Here are 13 crystals of space group R3m that contain arsenic, and for each one we've got the density and mean nearest-neighbour distance, computed with MACE-MPA-0 using MACE 0.3.16.

| crystal | density (g/cm³) | mean nearest-neighbour distance (Å) |
|---|---|---|
| RbLuAsI | 5.55 | 3.0650 |
| In5SbAs4 | 5.33 | 2.6963 |
| In5As4P | 5.17 | 2.6490 |
| In4CdAs4S | 5.15 | 2.6380 |
| CdSnAsP | 5.01 | 2.5497 |
| Ga3In2As5 | 5.16 | 2.5251 |
| AlGaIn2As3P | 4.70 | 2.5152 |
| Al8Sb4As3P | 3.84 | 2.4961 |
| GaAl3As4 | 3.99 | 2.4771 |
| Al4GaAs5 | 3.91 | 2.4767 |
| Ga4As3N | 5.20 | 2.2912 |
| Cu2SiGeAs2S2 | 4.57 | 2.2764 |
| Al5AsP3N | 2.76 | 2.2436 |

In most cases, a crystal with a larger mean nearest-neighbour distance also has a higher density. CdSnAsP and Ga4As3N don't follow the trend. The mean nearest-neighbour distance of CdSnAsP is 2.5497 Å, that of Ga4As3N 2.2912 Å, yet CdSnAsP has the lower density: 5.01 g/cm³ against 5.20 g/cm³. The highest density in the table belongs to RbLuAsI, at 5.55 g/cm³, and the lowest to Al5AsP3N, at 2.76 g/cm³.